# Computed densities of states near the Fermi level of crystals of space group Pnnm

I ran PBE calculations in CP2K for 7 crystals of space group Pnnm, and the table gives their densities of states near the Fermi level. Unlike the other columns, the mean atomic mass follows from the formula alone and needs no calculation.

| crystal | DOS within 0.2 eV of the Fermi level (states/eV per atom) | mean atomic mass (u) |
|---|---|---|
| FeB4 | 0.35 | 20 |
| CoSb2 | 0.36 | 101 |
| Ag3Pt | 0.38 | 130 |
| NiSb2 | 0.43 | 101 |
| WMoN2 | 0.44 | 77 |
| AuSe2 | 0.51 | 118 |
| NiAg3 | 0.61 | 96 |

Across the table, the density of states near the Fermi level and the mean atomic mass vary without a clear pattern between them. In this set, NiAg3 has the highest density of states near the Fermi level and FeB4 the lowest density of states near the Fermi level, with values of 0.61 states/eV per atom and 0.35 states/eV per atom.